Table of band gap and ionisation energy for 10 films with (010) faces. The calculations were done in VASP with PBE.

```json
[
  {"crystal": "Ga2In3As5(010)", "crystal structure": "Cm", "film": "6.4 Å", "band gap (eV)": 0.487, "ionisation energy (eV)": 4.945},
  {"crystal": "SiGe(010)", "crystal structure": "Cm", "film": "4.0 Å, H-capped", "band gap (eV)": 2.028, "ionisation energy (eV)": 5.046},
  {"crystal": "LiSbSe2(010)", "crystal structure": "Cm", "film": "5.7 Å", "band gap (eV)": 0.779, "ionisation energy (eV)": 5.055},
  {"crystal": "Cd3TeSeS(010)", "crystal structure": "Imm2", "film": "11.1 Å", "band gap (eV)": 1.051, "ionisation energy (eV)": 5.402},
  {"crystal": "BiSbO4(010)", "crystal structure": "Cmmm", "film": "11.2 Å", "band gap (eV)": 0.830, "ionisation energy (eV)": 5.987},
  {"crystal": "Li2AgBr3(010)", "crystal structure": "C2/m", "film": "6.0 Å", "band gap (eV)": 2.764, "ionisation energy (eV)": 6.061},
  {"crystal": "PbCO3(010)", "crystal structure": "Pnma", "film": "5.2 Å", "band gap (eV)": 3.759, "ionisation energy (eV)": 6.587},
  {"crystal": "ZrO2(010)", "crystal structure": "Pca2_1", "film": "15.3 Å", "band gap (eV)": 3.292, "ionisation energy (eV)": 7.007},
  {"crystal": "ZrHfO4(010)", "crystal structure": "–", "film": "10 Å, O at the surface", "band gap (eV)": 3.365, "ionisation energy (eV)": 7.036},
  {"crystal": "ZrTiO4(010)", "crystal structure": "Pc", "film": "5.0 Å", "band gap (eV)": 3.210, "ionisation energy (eV)": 7.607}
]
```

Of all crystals in the table, ZrTiO4(010) has the highest ionisation energy (7.607 eV) and Ga2In3As5(010) the lowest ionisation energy (4.945 eV). In most cases the crystal with the higher ionisation energy also has the larger band gap. ZrTiO4(010) and PbCO3(010) don't fit this. The ionisation energy of ZrTiO4(010) is higher (7.607 eV vs. 6.587 eV), but its band gap of 3.210 eV is smaller than the 3.759 eV of PbCO3(010). Splitting the table: the 3 crystals that contain zirconium average 7.217 eV in ionisation energy, the rest 5.583 eV. A close match in ionisation energy doesn't mean a close band gap. Compare BiSbO4(010) (5.987 eV, 0.830 eV) with Li2AgBr3(010) (6.061 eV, 2.764 eV).